Computed effective electron mass, effective hole mass and band gap across crystals of three elements

We report here the effective electron mass, effective hole mass and band gap of 13 crystals of three elements. Each value comes from a PBE calculation run in GPAW.

```
crystal	structure	electron mass (mₑ)	hole mass (mₑ)	band gap (eV)
TaVO5	Cm	3.5	2.224	1.635
Y2MgTe4	P-6m2	1.0	0.729	1.092
TaSbO4	Cmmm	0.5	1.449	0.980
Y3C2I	P-3m1	0.3	0.356	0.348
Sc2SeO2	I4/mmm	2.9	0.490	1.161
Si7GeSn2	Cm	0.3	0.153	0.385
Rb2BrCl	P4mm	0.4	1.522	4.049
Ca3Se2S	P3m1	0.6	0.684	2.056
LiAuTe	Fddd	0.4	0.582	1.259
HfNiGe	half-Heusler	0.6	0.519	0.581
InAlN2	R3m	0.1	0.319	0.766
LaScO3	P2/m	1.3	1.551	2.819
AlGa3P4	Cm	0.2	0.283	1.452
```

The largest effective electron mass in the table belongs to TaVO5, at 3.5 mₑ, and the smallest to InAlN2, at 0.1 mₑ. When the crystals are compared pairwise, the one with the larger effective hole mass mostly has the larger effective electron mass too. Against this trend, Rb2BrCl has a larger effective hole mass than Sc2SeO2 (1.522 mₑ versus 0.490 mₑ), and still the effective electron mass of Rb2BrCl is smaller: 0.4 mₑ against 2.9 mₑ. The 4 crystals that contain oxygen have a mean effective electron mass of 2.0 mₑ, the others one of 0.4 mₑ.

Band gaps calculated with PBE are usually smaller than measured ones.